The table lists the minimum direct gap and electronic permittivity of 6 crystals that contain chlorine, calculated with LDA in Quantum ESPRESSO. We relax all structures with PBE+D3(BJ) before these calculations. The formula alone sets the mean atomic mass, so this column is not a calculated result.

| crystal | structure | minimum direct gap (eV) | mean atomic mass (u) | electronic relative permittivity |
|---|---|---|---|---|
| ZnCl2 | R-3m | 4.0 | 45.4 | 3.69 |
| SrHCl | P4/nmm | 3.7 | 41.4 | 3.73 |
| ZrPCl | P3m1 | 1.8 | 52.5 | 10.38 |
| CdCl2 | R-3m | 3.3 | 61.1 | 3.63 |
| AlCl3 | C2/m | 4.9 | 33.3 | 3.20 |
| ZrNCl | R-3m | 2.1 | 46.9 | 5.74 |

In general, where the minimum direct gap is larger, the electronic permittivity is lower. ZnCl2 and CdCl2 go the other way. ZnCl2 has the larger minimum direct gap, 4.0 eV against 3.3 eV, and still its electronic permittivity is higher, 3.69 against 3.63. ZrPCl tops the table in electronic permittivity with 10.38. AlCl3 sits at the bottom with 3.20.